### Results for crystals of space group R3m: minimum direct gaps

We calculated the minimum direct gaps of 20 crystals of space group R3m with mBJ, using VASP, and collect the values below. The crystal structures had been relaxed with PBEsol before these calculations. The mean atomic mass is not a result of the calculations. It follows directly from the formula.

```
crystal      mean atomic mass (u)  minimum direct gap (eV)
ScAlN2                       25.0                     3.99
CaTiO3                       27.2                     3.98
HfSi3O8                      32.6                     7.88
KNbO3                        36.0                     3.85
Al3In2N5                     38.1                     1.81
Al2AsP                       40.0                     2.87
Mg2Zn3S5                     40.5                     3.96
ScZnInO4                     41.3                     3.41
Al2GaIn2N5                   42.3                     1.69
BaTiO3                       46.6                     3.44
ZrHf2Ge2O10                  50.2                     3.70
SiGe                         50.4                     1.38
AlInP2                       50.9                     2.48
MgCdSeS                      61.9                     2.35
Li4CuAuSb2                   66.5                     0.37
Ga3AlAs4                     67.0                     1.67
ZnBeTeSe                     70.2                     2.68
GaInAs2                      83.6                     0.62
Zn3Cd5Se7S                   83.9                     1.96
Cd4HgSe4S                    99.8                     1.26
```

- The mean atomic mass and the minimum direct gap tend to move in opposite directions. Where the mean atomic mass is higher, the minimum direct gap is mostly smaller.
- Compare ZrHf2Ge2O10 and Al3In2N5: the mean atomic mass is 50.2 u for ZrHf2Ge2O10 and 38.1 u for Al3In2N5, while the minimum direct gap is 3.70 eV and 1.81 eV. Against the tendency, the minimum direct gap of ZrHf2Ge2O10 is larger.
- Likewise, ZnBeTeSe has a higher mean atomic mass than Al2GaIn2N5 (70.2 u against 42.3 u), and still its minimum direct gap is larger: 2.68 eV for ZnBeTeSe, 1.69 eV for Al2GaIn2N5.
- At the top of the minimum direct gap range stands HfSi3O8 with 7.88 eV. At the bottom stands Li4CuAuSb2 with 0.37 eV.